**Table of band gap and mean nearest-neighbour distance for sheets that contain tellurium**

Calculations with WC in SIESTA 5.4.2 gave the band gap and mean nearest-neighbour distance shown below for 9 sheets that contain tellurium.

| crystal | band gap (eV) | mean nearest-neighbour distance (Å) |
|---|---|---|
| Bi2Te2Se | 1.04 | 3.03 |
| GeBi2Te4 | 0.99 | 3.03 |
| Sc3Sb2AsTe6Se3 | 0.85 | 2.83 |
| Sc3SbAs2Te6Se3 | 0.71 | 2.82 |
| ScAsTe2Se | 0.58 | 2.81 |
| HfTeS | 0.00 | 2.65 |
| HfTe3 | 0.00 | 2.92 |
| TaMoTe4 | 0.00 | 2.76 |
| Fe8Te3SeS4 | 0.00 | 2.22 |

Most crystals with a larger band gap also show a larger mean nearest-neighbour distance. Compare ScAsTe2Se and HfTe3. The band gap is 0.58 eV for ScAsTe2Se and 0.00 eV for HfTe3, and the mean nearest-neighbour distance is 2.81 Å for ScAsTe2Se and 2.92 Å for HfTe3. The crystal with the larger band gap thus has the smaller mean nearest-neighbour distance, against the tendency.